For 13 crystals that contain nitrogen, the table gives the elastic constants C44 as calculated with PBE in the unnamed plane-wave code. The mean atomic mass column is derived from the formula, not computed. Whether every one of these crystals can actually be made is not settled by such calculations. Some exist only on paper.

| crystal | structure | mean atomic mass (u) | C44 (GPa) |
|---|---|---|---|
| K2CaIN | P4/mmm | 51.84 | 16.3 |
| Sc3Al2GaN6 | R3 | 28.55 | 63.2 |
| YAl2N3 | P-3m1 | 30.82 | 118.8 |
| Ga3InN4 | P3m1 | 47.50 | 69.6 |
| WMo3N4 | P-6m2 | 65.96 | 215.3 |
| MoN | NiAs type | 54.98 | 77.4 |
| YSc2AlN4 | R3m | 32.73 | 120.5 |
| NbN | WC type | 53.46 | 213.9 |
| GaIn2Sb2N | P3m1 | 92.81 | 19.9 |
| Sc3AlN4 | I4/mmm | 27.23 | 176.2 |
| Hf3N4 | Fd-3m | 84.50 | 112.8 |
| Hf3Ge3N8 | R-3m | 61.82 | 92.9 |
| Ti2AlN3 | P6_3mc | 27.46 | 72.9 |

In this table, mean atomic mass and elastic constant C44 show no clear relation. WMo3N4 has the highest elastic constant C44 in the table, 215.3 GPa, and K2CaIN the lowest elastic constant C44, 16.3 GPa. Similar mean atomic mass does not mean similar elastic constant C44: Sc3AlN4 and Ti2AlN3 have 27.23 u and 27.46 u, but 176.2 GPa and 72.9 GPa. Averaged over the 3 crystals that contain gallium, the elastic constant C44 is 50.9 GPa. For the others it is 121.7 GPa.